We ran PBEsol in GPAW on 11 crystals of space group Pm. What came out is the band gaps you see in the table. One thing to know: the crystal structures came from an earlier relaxation with PBE. The mean atomic mass is here for reference. It's fixed by the formula, not computed.

<table>
<tr><th>crystal</th><th>mean atomic mass (u)</th><th>band gap (eV)</th></tr>
<tr><td>CoNiSi4Ge2</td><td>47</td><td>0.000</td></tr>
<tr><td>Al3InP2N2</td><td>36</td><td>0.000</td></tr>
<tr><td>Co2Pt2Si3Ge</td><td>83</td><td>0.000</td></tr>
<tr><td>Ta2NbMoP4</td><td>84</td><td>0.000</td></tr>
<tr><td>Mg2ZnCdSe4</td><td>68</td><td>1.380</td></tr>
<tr><td>MgZnO2</td><td>30</td><td>1.592</td></tr>
<tr><td>Ti3Si3N8</td><td>24</td><td>1.723</td></tr>
<tr><td>Zr3Si3N8</td><td>34</td><td>1.891</td></tr>
<tr><td>Hf3Si3N8</td><td>52</td><td>2.173</td></tr>
<tr><td>ZrSi5N8</td><td>25</td><td>2.504</td></tr>
<tr><td>ScAl2GaN4</td><td>28</td><td>2.801</td></tr>
</table>

Here's a series where just one element moves down its group: Ti3Si3N8 1.723 eV, Zr3Si3N8 1.891 eV, Hf3Si3N8 2.173 eV. Each step raises the band gap. Put the band gap next to the mean atomic mass. Mostly, when one goes up, the other goes down. The trend isn't perfect. Compare Hf3Si3N8 with MgZnO2. Band gap: 2.173 eV and 1.592 eV. Mean atomic mass: 52 u and 30 u. So Hf3Si3N8 has the larger band gap, but its mean atomic mass is higher. Mean band gap: 1.849 eV for the 6 crystals that contain nitrogen, 0.594 eV for the others.

Measured band gaps are usually larger than those from PBEsol. Keep this in mind: some of these crystals exist only on paper. Calculations of this kind do not show which ones can be made.